**Band gaps of crystals of space group Cm**

For this exercise we take 10 crystals of space group Cm and tabulate their band gaps, values that were calculated with HSE06@PBE using GPAW 26.7.0. Before these calculations, the structures were relaxed with PBEsol, a different method. The mean atomic mass is fixed by the formula, so it is not among the calculated results.

```
crystal     mean atomic mass (u)  band gap (eV)
Ge2SnTe3                  107.80           0.43
Si7Ge4Sn                   50.49           0.76
CaGaTlN2                   68.44           1.06
In8AsP7                    75.64           1.08
In6AsP5                    76.56           1.20
Mg2Sn2SeS3                 57.65           1.21
ZnCd4SeS4                  72.22           1.94
Al2AsP                     39.96           2.12
Y3Al2InN6                  43.30           2.46
NaLi7O4                    11.30           6.04
```

Broadly speaking, the crystals with a larger band gap are those with a lower mean atomic mass, though the link is a tendency rather than a rule. A case that runs against it is In6AsP5, whose band gap of 1.20 eV exceeds the 0.76 eV of Si7Ge4Sn, while its mean atomic mass of 76.56 u is higher than the value for Si7Ge4Sn, 50.49 u. The band gap ranges from 0.43 eV for Ge2SnTe3 up to 6.04 eV for NaLi7O4.